Entries: 9 point defects in crystals that contain nickel. For each, distance to the site's neighbours and density of states near the Fermi level as calculated with rSCAN (VASP).

| crystal | crystal structure | defect | mean distance to neighbours (Å) | DOS within 0.4 eV of the Fermi level (states/eV per atom) |
|---|---|---|---|---|
| NiPt3Si4 | Pm | 25% Sb | 2.765 | 0.303 |
| In5Ni6Cu | Pmm2 | 20% Pb | 2.591 | 0.465 |
| CoNiSi4 | R-3m | 25% Sn | 2.712 | 0.246 |
| FeCo4Ni | P3m1 | 25% Ga, +1% biaxial strain in the (0001) plane | 2.516 | 0.766 |
| Ni5Pt3Si2Ge2 | P3m1 | 16.7% Zn | 2.632 | 0.370 |
| CoNi2RuSi8 | P2/m | Zn-doped, cell of 24 atoms | 2.480 | 0.250 |
| LaNi2As2 | P4/nmm | 25% Si | 2.405 | 0.497 |
| Al2NiRu | P4mm | 16.7% Sn | 2.817 | 0.390 |
| LuNi2B2C | I4/mmm | 25% Al | 2.213 | 0.319 |

FeCo4Ni with 25% Ga has the highest density of states near the Fermi level in the table, 0.766 states/eV per atom. CoNiSi4 with 25% Sn has the lowest, 0.246 states/eV per atom. In this set, distance to the site's neighbours does not follow density of states near the Fermi level in any clear way. 4 crystals contain silicon. Their mean density of states near the Fermi level is 0.292 states/eV per atom, against 0.487 states/eV per atom for the rest.